Elastic constant C44, volume per atom, longitudinal speed of sound and Debye temperature of crystals of space group Fm-3m

Below are elastic constant C44, volume per atom, longitudinal speed of sound and Debye temperature of 15 crystals of space group Fm-3m. None of the values is measured. They were computed in GPAW 26.7.0 with r2SCAN.

| crystal | C44 (GPa) | volume per atom (Å³) | longitudinal speed of sound (km/s) | elastic Debye temperature (K) |
|---|---|---|---|---|
| Cs2SnI6 | 7 | 46.156 | 2.0 | 101 |
| Rb2PtI6 | 8 | 41.015 | 2.0 | 104 |
| Cs2InAgBr6 | 10 | 33.922 | 3.0 | 158 |
| Cs2NaYCl6 | 11 | 30.919 | 3.5 | 213 |
| Rb2NaYCl6 | 9 | 29.933 | 3.8 | 227 |
| Cs2NaInCl6 | 12 | 29.432 | 3.5 | 212 |
| Rb2SnCl6 | 10 | 28.990 | 2.9 | 173 |
| Rb2PtCl6 | 11 | 27.289 | 2.7 | 171 |
| K2PtCl6 | 12 | 25.677 | 3.0 | 191 |
| Li6CdCl8 | 22 | 18.643 | 4.7 | 342 |
| Li6MnCl8 | 23 | 18.250 | 5.0 | 372 |
| LiAg7 | 50 | 17.024 | 3.8 | 246 |
| LiPd7 | 68 | 14.706 | 4.6 | 291 |
| Rh7W | 195 | 14.101 | 6.2 | 478 |
| Cu7W | 87 | 12.363 | 4.9 | 335 |

The Debye temperature and the longitudinal speed of sound tend to rise together. Crystals with a higher Debye temperature mostly have a higher longitudinal speed of sound. Rb2SnCl6 goes against this trend. Its Debye temperature is higher than that of Cs2InAgBr6, 173 K against 158 K. Yet its longitudinal speed of sound is lower, 2.9 km/s against 3.0 km/s.